**Formation energy and band gap of crystals that contain aluminium from calculation**

For 19 crystals that contain aluminium, the formation energy and band gap given below were calculated with r2SCAN using VASP.

```
crystal       structure  formation energy (eV/atom)  band gap (eV)
LuYAl4C4           P4/m                      0.0547           0.00
AlCuAg             Imm2                     −0.0949           0.00
AlIn3Tl2Sb6        C222                     −0.1311           0.00
CaZrAl8            C2/m                     −0.1492           0.00
NaAlSi           P4/nmm                     −0.1530           0.00
Zr3Hf3AlPb          R-3                     −0.1792           0.00
Al5Ga3Au4         P-43m                     −0.3947           0.00
Ba10Al10InBi       Pmm2                     −0.4396           0.00
Al2SbP               Pm                     −0.4401           0.96
Al4As3N            Amm2                     −0.5868           0.00
Al6GaP7              Cm                     −0.7141           1.92
AlWCO              P3m1                     −0.8038           0.00
Al3In2N5            R3m                     −0.9176           0.96
AlPd              P2_13                     −0.9392           0.00
Al8Pt5Ru3         Pm-3m                     −0.9794           0.00
Al4Cd2S7O           R3m                     −1.2511           1.38
LaNb2AlO8            Cm                     −3.0917           3.40
Hf2NbAlO8           I-4                     −3.4984           3.44
SrLaAlO4           I4mm                     −3.5041           3.54
```

Among these crystals, SrLaAlO4 has the lowest formation energy, −3.5041 eV/atom, while that of LuYAl4C4 is highest, 0.0547 eV/atom. The band gap and the formation energy tend to move in opposite directions: a larger band gap usually means a lower formation energy. The tendency does not hold for Al2SbP and Al8Pt5Ru3. Although Al2SbP has the larger band gap, 0.96 eV compared with 0.00 eV, its formation energy of −0.4401 eV/atom is higher than the −0.9794 eV/atom of Al8Pt5Ru3. Al6GaP7 and AlPd also do not follow the rule. Judged by band gap, Al6GaP7 ranks above AlPd (1.92 eV against 0.00 eV), whereas its formation energy is higher than that of AlPd, at −0.7141 eV/atom compared with −0.9392 eV/atom.